The table lists the minimum direct gap, ionisation energy and electron affinity of 10 films with (10-11) faces, calculated with HSE06 in the unnamed code.

```
crystal          crystal structure              film  minimum direct gap (eV)  ionisation energy (eV)  electron affinity (eV)
SrMg2As2(10-11)              P-3m1            13.5 Å                      2.2                   4.162                   2.098
MgZn2N2(10-11)               P-3m1             5.1 Å                      1.2                   4.194                   3.041
Si(10-11)                 P6_3/mmc  10.3 Å, H-capped                      1.8                   4.987                   3.555
CaSnO3(10-11)                  R-3            13.6 Å                      3.8                   6.050                   2.296
Hf2CN4(10-11)                P-3m1            11.3 Å                      4.0                   6.223                   2.430
MgGeO3(10-11)                  R-3             8.2 Å                      4.2                   6.997                   2.827
Sc6TeO12(10-11)                R-3            11.8 Å                      4.8                   7.188                   2.454
SrTa2O6(10-11)               P-31m            10.4 Å                      6.1                   8.168                   2.177
ZrGe2O6(10-11)               P-31m            12.4 Å                      5.1                   8.242                   3.220
ZnGeO3(10-11)                  R-3             8.2 Å                      3.6                   8.248                   4.667
```

Where the ionisation energy is higher, the minimum direct gap is mostly larger as well. Compare ZnGeO3(10-11) and MgGeO3(10-11): the ionisation energy is 8.248 eV against 6.997 eV, the minimum direct gap 3.6 eV against 4.2 eV, so ZnGeO3(10-11) combines a higher ionisation energy with a minimum direct gap that is smaller. For SrTa2O6(10-11) and ZnGeO3(10-11), the ionisation energy is close (8.168 eV, 8.248 eV), while the minimum direct gap is not (6.1 eV, 3.6 eV).